The following table reports the Debye temperature, volume per atom, bulk modulus and longitudinal speed of sound of 10 crystals of space group R3. All values were computed at the SevenNet-l3i5 level with SevenNet.

```
crystal      elastic Debye temperature (K)  volume per atom (Å³)  bulk modulus (GPa)  longitudinal speed of sound (km/s)
Li2NbPO6                             483.1                 9.995                  84                                 5.9
Lu3Al4InO12                          531.3                10.386                 154                                 6.1
Al5GaN6                              820.6                10.800                 192                                 9.6
MgIn2GeO6                            505.4                11.510                 143                                 6.3
TiAlBi2O6                            328.2                11.912                 102                                 4.4
HfTiInCuO6                           376.7                12.177                 127                                 5.3
LiHf2BiO6                            350.4                13.237                 103                                 4.5
Ta3Nb3HgSn                           223.1                18.893                 175                                 4.3
Mg2GeSnS6                            324.6                20.455                  67                                 5.3
Mg6Se5S                              271.9                26.297                  46                                 4.8
```

For most of the crystals, a higher longitudinal speed of sound goes together with a higher Debye temperature. One departure from the trend involves Mg2GeSnS6 and LiHf2BiO6: Mg2GeSnS6 has the higher longitudinal speed of sound of the two (5.3 km/s versus 4.5 km/s) but the lower Debye temperature (324.6 K versus 350.4 K).

Calculations of this kind do not establish whether all of these crystals can be made, and some of them exist only on paper.